We calculated the density of states near the Fermi level and Fermi velocity of 14 crystals of space group P4/mmm with LDA, using ABINIT, and the results are collected in the following table. Structural relaxation had been carried out beforehand using PBEsol. The mean atomic mass was obtained from the formula and not from the calculations.

| crystal | DOS within 0.2 eV of the Fermi level (states/eV per atom) | mean atomic mass (u) | mean Fermi velocity (×10⁵ m/s) |
|---|---|---|---|
| ZnNiAu2 | 0.270 | 129.50 | 5.33 |
| ZrHfN2 | 0.300 | 74.43 | 10.44 |
| Al2Cu | 0.300 | 39.17 | 10.13 |
| HfTiN2 | 0.396 | 63.59 | 7.58 |
| ZrTiN2 | 0.406 | 41.78 | 7.44 |
| NiSi | 0.425 | 43.39 | 5.22 |
| TiNbN2 | 0.433 | 42.20 | 8.36 |
| CoRuSi2 | 0.463 | 54.04 | 3.93 |
| Al2CoAg | 0.465 | 55.19 | 4.92 |
| Al2CoCu | 0.501 | 44.11 | 4.44 |
| ZrVN2 | 0.745 | 42.55 | 4.28 |
| ZnNiPt2 | 1.060 | 128.56 | 3.32 |
| Co2NiPt | 1.124 | 92.91 | 3.16 |
| Co2NiIr | 1.409 | 92.19 | 2.81 |

For most of the crystals, a higher density of states near the Fermi level goes together with a lower Fermi velocity. Not all crystals follow this pattern. The density of states near the Fermi level is higher for TiNbN2 (0.433 states/eV per atom) than for ZnNiAu2 (0.270 states/eV per atom), whereas the Fermi velocity of TiNbN2 (8.36 ×10⁵ m/s) is higher than that of ZnNiAu2 (5.33 ×10⁵ m/s). Al2CoCu and CoRuSi2 likewise do not follow the tendency. With 0.501 states/eV per atom, the density of states near the Fermi level of Al2CoCu is higher than the 0.463 states/eV per atom of CoRuSi2, but its Fermi velocity (4.44 ×10⁵ m/s) is higher than that of CoRuSi2 (3.93 ×10⁵ m/s). Separating the 5 crystals that contain nickel from the others gives mean values of the density of states near the Fermi level of 0.858 states/eV per atom and 0.445 states/eV per atom, respectively.